## Computed density of states near the Fermi level and net spin moment per atom for crystals of three elements

The following table holds density of states near the Fermi level and net spin moment per atom of 11 crystals of three elements, as computed with PW91 in VASP. The structures come from an earlier relaxation with PBEsol, a different method from the one used here. We take the mean atomic mass from the formula, not from the calculations.

```json
[
  {"crystal": "LiMnPd2 (Heusler)", "DOS within 0.2 eV of the Fermi level (states/eV per atom)": 0.30, "net moment per atom (μB)": 1.10, "mean atomic mass (u)": 69},
  {"crystal": "SrVO3 (cubic perovskite)", "DOS within 0.2 eV of the Fermi level (states/eV per atom)": 0.32, "net moment per atom (μB)": 0.00, "mean atomic mass (u)": 37},
  {"crystal": "FeCoB2 (P2_1/m)", "DOS within 0.2 eV of the Fermi level (states/eV per atom)": 0.68, "net moment per atom (μB)": 0.25, "mean atomic mass (u)": 34},
  {"crystal": "MnCoB2 (P2_1/m)", "DOS within 0.2 eV of the Fermi level (states/eV per atom)": 0.69, "net moment per atom (μB)": 0.45, "mean atomic mass (u)": 34},
  {"crystal": "LiMnBi2 (P4/nmm)", "DOS within 0.2 eV of the Fermi level (states/eV per atom)": 0.71, "net moment per atom (μB)": 0.80, "mean atomic mass (u)": 120},
  {"crystal": "FeNiB (Ima2)", "DOS within 0.2 eV of the Fermi level (states/eV per atom)": 0.80, "net moment per atom (μB)": 0.65, "mean atomic mass (u)": 42},
  {"crystal": "ScMn2Sb2 (P-3m1)", "DOS within 0.2 eV of the Fermi level (states/eV per atom)": 0.82, "net moment per atom (μB)": 0.00, "mean atomic mass (u)": 80},
  {"crystal": "Co3Cu3Sn2 (R3m)", "DOS within 0.2 eV of the Fermi level (states/eV per atom)": 0.94, "net moment per atom (μB)": 0.30, "mean atomic mass (u)": 76},
  {"crystal": "V2Cu3Ir3 (P-4m2)", "DOS within 0.2 eV of the Fermi level (states/eV per atom)": 0.95, "net moment per atom (μB)": 0.16, "mean atomic mass (u)": 109},
  {"crystal": "Co3Au3Sb2 (P4mm)", "DOS within 0.2 eV of the Fermi level (states/eV per atom)": 0.97, "net moment per atom (μB)": 0.42, "mean atomic mass (u)": 126},
  {"crystal": "Co3Ag3Sb2 (P4mm)", "DOS within 0.2 eV of the Fermi level (states/eV per atom)": 1.01, "net moment per atom (μB)": 0.43, "mean atomic mass (u)": 93}
]
```

Co3Ag3Sb2 has the highest density of states near the Fermi level in the table, at 1.01 states/eV per atom, and LiMnPd2 the lowest, at 0.30 states/eV per atom. The density of states near the Fermi level and the mean atomic mass tend to rise together here: a higher density of states near the Fermi level usually comes with a higher mean atomic mass. MnCoB2 and LiMnPd2 do not fit the tendency. With the higher density of states near the Fermi level (0.69 states/eV per atom against 0.30 states/eV per atom), MnCoB2 still has the lower mean atomic mass (34 u against 69 u). Mean density of states near the Fermi level: 0.93 states/eV per atom for the 3 crystals that contain antimony, 0.67 states/eV per atom for all others.